**Values of mean nearest-neighbour distance, linear thermal expansion coefficient at 300 K, Poisson's ratio and product of resistivity and mean free path in crystals that contain niobium**

For 8 crystals that contain niobium I have put together the mean nearest-neighbour distance, linear thermal expansion coefficient at 300 K, Poisson's ratio and product of resistivity and mean free path below. None of these numbers are measured. They come from PBEsol calculations run in VASP 6.6.1.

```
crystal	mean nearest-neighbour distance (Å)	linear thermal expansion at 300 K (×10⁻⁶/K)	Poisson's ratio	resistivity × mean free path (×10⁻¹⁶ Ω m²)
Ti2NbCN2 (I4mm)	2.1012	6.1	0.226	7.9
HfTaNbC3 (I4mm)	2.2267	5.9	0.214	9.2
NbNi3 (I4/mmm)	2.5384	8.9	0.313	13.2
NbPd3 (I4/mmm)	2.7412	8.9	0.316	13.1
TaNbMo2 (Cmmm)	2.7417	5.7	0.347	6.9
TaNbMo2 (Heusler)	2.7671	5.5	0.332	6.5
NbW (CsCl type)	2.7755	5.4	0.347	6.6
TaNb (CsCl type)	2.8373	7.0	0.378	4.0
```

The product of resistivity and mean free path is largest for NbNi3 (13.2 ×10⁻¹⁶ Ω m²) and smallest for TaNb (4.0 ×10⁻¹⁶ Ω m²). As a rough guide, the crystals whose product of resistivity and mean free path is larger are mostly the ones whose mean nearest-neighbour distance is smaller. An example that does not fit is NbNi3, whose product of resistivity and mean free path of 13.2 ×10⁻¹⁶ Ω m² is larger than the 7.9 ×10⁻¹⁶ Ω m² of Ti2NbCN2, while its mean nearest-neighbour distance, at 2.5384 Å, is larger than the 2.1012 Å of Ti2NbCN2. The 4 crystals that contain tantalum have a mean product of resistivity and mean free path of 6.7 ×10⁻¹⁶ Ω m², the others one of 10.2 ×10⁻¹⁶ Ω m².